Computed minimum direct gap, effective electron mass and ionisation energy across single layers

The table below lists the minimum direct gap, effective electron mass and ionisation energy of 8 single layers, all calculated with LDA in GPAW 26.7.0. The crystal structures were relaxed beforehand with rev-vdW-DF2.

| crystal | minimum direct gap (eV) | electron mass (mₑ) | ionisation energy (eV) |
|---|---|---|---|
| Ge4TeSeS2 | 1.11 | 0.212 | 4.8 |
| Sn2SbS2I3 | 1.11 | 0.311 | 5.5 |
| Sc2Ge2S5 | 0.99 | 0.247 | 6.3 |
| GeSiO3 | 4.63 | 1.305 | 6.1 |
| BAs | 0.78 | 0.158 | 5.1 |
| PbI2 | 2.80 | 0.265 | 6.3 |
| MoS2 | 1.73 | 0.465 | 6.2 |
| WTeSe | 1.37 | 0.358 | 4.9 |

- There is a general tendency for the effective electron mass to be larger where the minimum direct gap is larger, with some exceptions.
- One pair that goes against the trend is PbI2 and WTeSe. The minimum direct gap is 2.80 eV for PbI2 and 1.37 eV for WTeSe, while the effective electron mass is 0.265 mₑ and 0.358 mₑ, so the effective electron mass of PbI2 is smaller despite its larger minimum direct gap.
- Of all the entries, GeSiO3 shows the largest minimum direct gap (4.63 eV) and BAs the smallest (0.78 eV).